Calculated maximum atomic spin moment and distance to the site's neighbours of point defects in crystals that contain lithium

The following data cover 8 point defects in crystals that contain lithium. For each crystal they give the maximum atomic spin moment and distance to the site's neighbours, calculated with PBEsol in GPAW.

```
crystal,crystal structure,defect,max. spin moment of an atom (μB),mean distance to neighbours (Å)
SrLi3GaTe4,P-43m,"Hg-doped, cell of 36 atoms",0.047,2.84
Li2S,antifluorite,"Cd-doped, cell of 48 atoms",0.153,2.69
Li4PbSe2I2,P4/mmm,12.5% Sb,0.186,2.67
LiCl,rock salt,"S-doped, cell of 54 atoms",0.382,2.55
NaLi2H3,P-3m1,"Ca-doped, cell of 54 atoms",0.119,2.27
LiFeP,P4/nmm,25% Cr,0.543,2.26
LiPt2S3,R-3m,12.5% Co,0.917,2.20
LiHS,Pmc2_1,"P-doped, cell of 24 atoms",0.283,1.44
```

The data show a tendency for the distance to the site's neighbours and the maximum atomic spin moment to move in opposite directions. A crystal with a larger distance to the site's neighbours mostly has a smaller maximum atomic spin moment. The trend does not hold for Li4PbSe2I2 with 12.5% Sb relative to Ca-doped NaLi2H3. The distance to the site's neighbours is larger for Li4PbSe2I2 with 12.5% Sb (2.67 Å) than for Ca-doped NaLi2H3 (2.27 Å). The maximum atomic spin moment of Li4PbSe2I2 with 12.5% Sb (0.186 μB) is nonetheless larger than that of Ca-doped NaLi2H3 (0.119 μB). Of the crystals listed, Hg-doped SrLi3GaTe4 has the largest distance to the site's neighbours, at 2.84 Å. The smallest distance to the site's neighbours belongs to P-doped LiHS, at 1.44 Å. The distance to the site's neighbours is almost identical for Ca-doped NaLi2H3 (2.27 Å) and LiFeP with 25% Cr (2.26 Å). The maximum atomic spin moment, by contrast, is 0.119 μB for Ca-doped NaLi2H3 and 0.543 μB for LiFeP with 25% Cr. Crystals that contain sulfur number 3 in this table. Their mean distance to the site's neighbours is 2.11 Å, compared with 2.52 Å for the others.